# Calculated minimum direct gap, effective hole mass and effective electron mass for crystals of two elements

None of the values in this table are measured. The minimum direct gap, effective hole mass and effective electron mass of these 7 crystals of two elements come from RPBE calculations carried out in SIESTA 5.4.2. The structures used here had already been relaxed with another method, PBE. The mean atomic mass follows from the formula of each crystal and was not calculated.

```
crystal	structure	minimum direct gap (eV)	hole mass (mₑ)	mean atomic mass (u)	electron mass (mₑ)
Si7Ge3	Cm	0.851	0.18	41	0.265
Si7Ge3	R3m	1.137	0.17	41	0.283
Ta2O5	Pmm2	2.640	1.84	63	0.571
Si3Ge	Cm	0.495	0.26	39	0.265
ZrO2	fluorite	3.781	0.71	41	0.811
Si3N4	P31c	4.723	1.43	20	0.699
Hf3N4	I-43d	1.034	0.51	84	0.368
```

A larger minimum direct gap usually goes with a larger effective electron mass in this table. This is a tendency, and it has exceptions. The tendency does not hold everywhere. Take Si7Ge3 (R3m) and Hf3N4: Si7Ge3 (R3m) has the larger minimum direct gap, 1.137 eV against 1.034 eV, but its effective electron mass of 0.283 mₑ is smaller than the 0.368 mₑ of Hf3N4.